**Calculated maximum shift of a host atom and defect formation energy across gallium interstitials**

For 11 gallium interstitials, we calculate the maximum shift of a host atom and defect formation energy with PET-OMat-S, running the calculations in UPET, and collect the results in the table below.

| crystal | crystal structure | defect | max. shift of a host atom (Å) | defect formation energy (eV) |
|---|---|---|---|---|
| Ga2SbAs | P3m1 | Ga interstitial, cell of 37 atoms | 0.14 | 1.17 |
| Ga4As3P | Pmm2 | Ga interstitial, cell of 33 atoms | 0.16 | 2.42 |
| GaN | wurtzite | Ga interstitial, +0.75% biaxial strain in the (0001) plane, cell of 37 atoms | 0.18 | 8.79 |
| GaInN2 | P3m1 | Ga interstitial, cell of 37 atoms | 0.22 | 4.97 |
| GaAlP2 | R3m | Ga interstitial, cell of 29 atoms | 0.24 | 3.09 |
| Ga3AlN4 | P3m1 | Ga interstitial, cell of 33 atoms | 0.65 | 8.34 |
| AlGaIn2O6 | P-6m2 | Ga interstitial, cell of 31 atoms | 1.06 | 3.97 |
| YGa2 | P6/mmm | Ga interstitial, cell of 25 atoms | 1.24 | 1.98 |
| GaAgO2 | P6_3/mmc | Ga interstitial, cell of 33 atoms | 1.43 | 2.24 |
| ScGaCu2O4 | P-3m1 | Ga interstitial, cell of 33 atoms | 1.64 | 2.36 |
| Al4GaInAs6 | C222 | Ga interstitial, cell of 25 atoms | 2.42 | 2.32 |

The maximum shift of a host atom and the defect formation energy show no clear relation in this table. Each defect is neutral, and its energy describes the exchange of atoms with the pure elements.